The following values of band gap and longitudinal speed of sound were calculated for 9 crystals that contain arsenic with PW91, using SIESTA 5.4.2.

| crystal | structure | band gap (eV) | longitudinal speed of sound (km/s) |
|---|---|---|---|
| Li3As | Fm-3m | 1.201 | 5.36 |
| Al3As2N | I-4m2 | 0.217 | 6.41 |
| MgCdAsCl | P-6m2 | 0.000 | 4.10 |
| KMgAs | P4/nmm | 1.149 | 4.30 |
| InAs | zinc blende | 0.000 | 3.96 |
| Al4As3P | Cm | 1.523 | 6.25 |
| AlIn3BiAs3 | Amm2 | 0.000 | 3.71 |
| MgSiAs2 | I-42d | 1.334 | 5.32 |
| Ca3GeAs | Pm-3m | 0.000 | 4.68 |

The longitudinal speed of sound ranges from 3.71 km/s for AlIn3BiAs3 to 6.41 km/s for Al3As2N. The band gap and the longitudinal speed of sound generally rise together across the table. The tendency does not hold for MgSiAs2 and Al3As2N. The band gap of MgSiAs2 is larger, 1.334 eV against 0.217 eV, but its longitudinal speed of sound, 5.32 km/s, is lower than that of Al3As2N, 6.41 km/s.